Calculated mean nearest-neighbour distance and density for crystals that contain copper

Below are calculated values of the mean nearest-neighbour distance and density for 8 crystals that contain copper. The method throughout was optB86b-vdW+U, run in VASP 6.6.1. Mean atomic masses are worked out from the formulae alone and are not part of the computed results.

```
crystal  structure  mean nearest-neighbour distance (Å)  density (g/cm³)  mean atomic mass (u)
CuSnO2        P4mm                                 2.02            5.745                 53.56
Cu6SiO8      F-43m                                 1.82            4.201                 35.82
CuScO2    P6_3/mmc                                 1.90            4.567                 35.12
AlCuO2    P6_3/mmc                                 1.87            5.067                 30.63
InCuO2    P6_3/mmc                                 1.93            6.288                 52.59
AlCuTe2      I-42d                                 2.61            5.181                 86.43
GaCuO2    P6_3/mmc                                 1.89            6.183                 41.32
GaCuO2        P4mm                                 1.99            5.446                 41.32
```

The mean nearest-neighbour distance is largest for AlCuTe2 (2.61 Å) and smallest for Cu6SiO8 (1.82 Å). On the whole, crystals with a higher mean atomic mass also have a larger mean nearest-neighbour distance. The tendency is not without exceptions.

It does not hold for Cu6SiO8 against CuScO2: mean atomic mass 35.82 u against 35.12 u, but mean nearest-neighbour distance 1.82 Å against 1.90 Å, so the mean nearest-neighbour distance of Cu6SiO8 is smaller. AlCuO2 1.87 Å, GaCuO2 (P6_3/mmc) 1.89 Å, InCuO2 1.93 Å: here one element moves down its group whilst the others stay fixed, and each step brings a rise in mean nearest-neighbour distance.